## Calculated effective electron mass, effective hole mass and band gap for crystals of four elements

For 7 crystals of four elements, we calculated the effective electron mass, effective hole mass and band gap with PBEsol, running VASP 6.6.1. Here is what came out.

| crystal | electron mass (mₑ) | hole mass (mₑ) | band gap (eV) |
|---|---|---|---|
| CaAlBiO (P6_3mc) | 0.15 | 0.182 | 0.7 |
| Ba2CaWS6 (I4/m) | 0.38 | 0.369 | 0.3 |
| Ca2Zn2SeS3 (P3m1) | 0.18 | 0.406 | 1.4 |
| Li2Ag2I2O (I4/mmm) | 0.23 | 0.628 | 0.8 |
| Y2GaInO6 (P-6m2) | 0.38 | 1.141 | 2.3 |
| Li2SnS2O (P1) | 0.39 | 1.150 | 1.6 |
| RbK2Nb3O9 (P3m1) | 0.71 | 1.671 | 2.2 |

The effective electron mass ranges from 0.15 mₑ for CaAlBiO up to 0.71 mₑ for RbK2Nb3O9. Where the effective electron mass is larger, the effective hole mass is usually larger too.

The trend does not hold for Ba2CaWS6 compared with Li2Ag2I2O. With 0.38 mₑ against 0.23 mₑ, Ba2CaWS6 has the larger effective electron mass, but its effective hole mass of 0.369 mₑ is smaller than that of Li2Ag2I2O, which is 0.628 mₑ. For the 3 crystals that contain calcium, the effective electron mass comes to 0.24 mₑ on average, against 0.43 mₑ for the remaining ones. The PBEsol band gaps should be read as on the small side, since they are usually below measured ones.